Here are 7 crystals that contain molybdenum with their formation energy, volume per atom and density of states near the Fermi level. The values come from r2SCAN+SOC calculations run in the unnamed plane-wave code. The values for mean atomic mass follow from the formula alone and weren't calculated.

```
crystal             formation energy (eV/atom)  volume per atom (Å³)  DOS within 0.2 eV of the Fermi level (states/eV per atom)  mean atomic mass (u)
TaMo3N4 (P-6m2)                         -0.693                10.190                                                        0.3                 65.60
ZrMo2CN2 (P3m1)                         -0.591                10.892                                                        0.5                 53.86
Ta3MoC4 (Pmmm)                          -0.523                10.928                                                        0.4                 85.86
HfTaMoC3 (Imm2)                         -0.608                11.233                                                        0.4                 81.90
V6Mo (R-3)                              -0.044                13.579                                                        1.4                 57.37
TiMo8 (I4/mmm)                          -0.085                15.641                                                        0.5                 90.61
TiTaAl5Mo (P4/mmm)                      -0.295                15.707                                                        0.5                 57.46
```

The largest volume per atom here belongs to TiTaAl5Mo, at 15.707 Å³. The smallest volume per atom belongs to TaMo3N4, at 10.190 Å³. There is a general tendency for the volume per atom to be larger where the formation energy is higher, with some exceptions. V6Mo doesn't fit that tendency. Its formation energy is higher than that of TiTaAl5Mo (-0.044 eV/atom against -0.295 eV/atom), yet its volume per atom is smaller (13.579 Å³ against 15.707 Å³). Averaged over the 3 crystals that contain carbon, the volume per atom is 11.018 Å³, compared with 13.779 Å³ for the others.